### Results for crystals that contain sulfur: band gaps

The table lists the band gaps of 9 crystals that contain sulfur, calculated with PBE in Quantum ESPRESSO. The calculations use geometries relaxed earlier with PBEsol. Mean atomic masses are taken from the chemical formulas, not from the calculations.

```json
[
  {"crystal": "NiSO4 (Cmcm)", "band gap (eV)": 0.75, "mean atomic mass (u)": 25.8},
  {"crystal": "FeNi3S8 (R-3)", "band gap (eV)": 0.00, "mean atomic mass (u)": 40.7},
  {"crystal": "CaZrCu2S4 (Pc)", "band gap (eV)": 0.85, "mean atomic mass (u)": 48.3},
  {"crystal": "SnSO (P2_13)", "band gap (eV)": 0.24, "mean atomic mass (u)": 55.6},
  {"crystal": "MgCd2SeS2 (Imm2)", "band gap (eV)": 1.61, "mean atomic mass (u)": 65.4},
  {"crystal": "La4Se3SO2 (Pmc2_1)", "band gap (eV)": 1.80, "mean atomic mass (u)": 85.7},
  {"crystal": "CdPbSeS (Pmm2)", "band gap (eV)": 0.92, "mean atomic mass (u)": 107.7},
  {"crystal": "Hf3TeSe4S (Cm)", "band gap (eV)": 0.16, "mean atomic mass (u)": 112.3},
  {"crystal": "Hg4Te3S (I-42m)", "band gap (eV)": 0.00, "mean atomic mass (u)": 152.2}
]
```

Averaged over the 4 crystals that contain selenium, the band gap is 1.12 eV. For the rest of the table the mean is 0.37 eV. The mean atomic mass and the band gap show no clear relation in this table.